For 11 crystals that contain chlorine, the band gap and effective hole mass were calculated with PBEsol in GPAW, and the results are collected in the table. All structures used here had previously been relaxed with PBE.

\begin{tabular}{lrrr}
\hline
crystal & structure & band gap (eV) & hole mass (mₑ) \\
\hline
CsAu3PCl & P3m1 & 0.54 & 0.3 \\
CsAu3SbCl & P3m1 & 0.67 & 0.3 \\
Cs2SnPbCl6 & P4/mmm & 1.32 & 0.1 \\
CaPb2Cl6 & I4/mmm & 2.21 & 2.3 \\
K3BiSbCl9 & P3m1 & 2.58 & 1.0 \\
Li2HCl & P4/mbm & 2.60 & 0.7 \\
Rb3BiSbCl9 & P3m1 & 2.66 & 1.2 \\
Sr2Bi2BrClO4 & Amm2 & 3.17 & 2.7 \\
Sr2IBrCl2 & R3m & 4.09 & 1.5 \\
Ba2CaCl6 & I4/mmm & 4.46 & 2.0 \\
CsMgCl3 & P6\_3/mmc & 4.95 & 2.3 \\
\hline
\end{tabular}

Among these crystals, the band gap is largest for CsMgCl3 and smallest for CsAu3PCl, at 4.95 eV and 0.54 eV respectively. Crystals with a larger band gap tend to have a larger effective hole mass as well. One counterexample is Rb3BiSbCl9, whose band gap of 2.66 eV is larger than that of CaPb2Cl6 (2.21 eV), although its effective hole mass, 1.2 mₑ, is smaller than the 2.3 mₑ of CaPb2Cl6.